## Crystals of space group P4/mmm: mean nearest-neighbour distance, elastic constant C13 and elastic constant C11

The table lists mean nearest-neighbour distance, elastic constant C13 and elastic constant C11 for 14 crystals of space group P4/mmm. All values were calculated with HSE06 in the unnamed plane-wave code.

```
crystal    mean nearest-neighbour distance (Å)  C13 (GPa)  C11 (GPa)
Sr2Ti2O5                                  2.12         77        334
TaNb2Mo3                                  2.77        154        410
NbCu6Mo                                   2.55        162        289
Nb5WMo4                                   2.77        151        412
InSb2BrO4                                 2.32         35        185
Al3Ni2Ru                                  2.50        103        307
TiAl                                      2.81         82        229
AlRu3Mo2                                  2.61        240        434
InAuPd2                                   2.84        126        201
NbZnAu6                                   2.82        124        135
AlRu3W2                                   2.62        237        437
Pt2WMo                                    2.69        203        703
NbMoSi4                                   2.62        101        349
NbAl5Rh4                                  2.59        141        363
```

The highest elastic constant C11 belongs to Pt2WMo (703 GPa). The lowest elastic constant C11 belongs to NbZnAu6 (135 GPa). There is a tendency here. Crystals with a higher elastic constant C11 mostly show a higher elastic constant C13 too. Sr2Ti2O5 goes against this. Its elastic constant C11 is higher than that of InAuPd2, 334 GPa against 201 GPa. Yet its elastic constant C13 is lower: 77 GPa against 126 GPa. Split the table in two. The 3 crystals that contain tungsten average 517 GPa in elastic constant C11, the others 294 GPa.